## Silicon-doped crystals: calculated distance to the site's neighbours and change in volume per atom

This table gives distance to the site's neighbours and change in volume per atom for 16 silicon-doped crystals. The values are not measured. They were calculated with r2SCAN+rVV10, using the unnamed plane-wave code.

| crystal | crystal structure | defect | mean distance to neighbours (Å) | change in volume (%) |
|---|---|---|---|---|
| La5Pb3Cl | P6_3/mcm | Si-doped, cell of 36 atoms | 3.583 | −1.2 |
| Al8NiCuMo2 | P4/mmm | Si-doped, cell of 24 atoms | 2.773 | −0.9 |
| ZnSe | wurtzite | Si-doped, cell of 36 atoms | 2.626 | 1.5 |
| Ti2Al2Cu2PtIr | P-4m2 | Si-doped, cell of 32 atoms | 2.603 | −0.4 |
| In7As4P3 | R3 | Si-doped, cell of 28 atoms | 2.555 | 0.5 |
| ZnS | zinc blende | Si-doped, cell of 32 atoms | 2.525 | 2.0 |
| InSe | R3m | Si-doped, cell of 28 atoms | 2.443 | −1.0 |
| Fe3Ge | Fm-3m | Si-doped, cell of 32 atoms | 2.439 | −0.9 |
| AlGa5P3N3 | P3m1 | Si-doped, cell of 36 atoms | 2.404 | 3.7 |
| Ga2In6As7P | Pm | Si-doped, cell of 32 atoms | 2.401 | 0.1 |
| BP | R3m | Si-doped, cell of 50 atoms | 1.920 | −0.6 |
| ZnGeO3 | R-3 | Si-doped, cell of 40 atoms | 1.803 | −1.1 |
| BN | zinc blende | Si-doped, cell of 54 atoms | 1.687 | 2.3 |
| GaBO3 | R-3c | Si-doped, cell of 40 atoms | 1.670 | 3.4 |
| Li2GeO3 | Cmc2_1 | Si-doped, cell of 36 atoms | 1.646 | −1.3 |
| PdN2O6 | P2_1/c | Si-doped, cell of 36 atoms | 1.581 | 2.3 |

Among these crystals, the distance to the site's neighbours ranges from 1.581 Å for Si-doped PdN2O6 to 3.583 Å for Si-doped La5Pb3Cl. There is no clear trend linking the distance to the site's neighbours to the change in volume per atom in this set of crystals. Averaged over the 4 crystals that contain oxygen, the distance to the site's neighbours is 1.675 Å. Averaged over the rest, it is 2.497 Å. The distance to the site's neighbours of Si-doped InSe is 2.443 Å and that of Si-doped AlGa5P3N3 is 2.404 Å, almost the same. Their changes in volume per atom, −1.0 % and 3.7 %, differ clearly.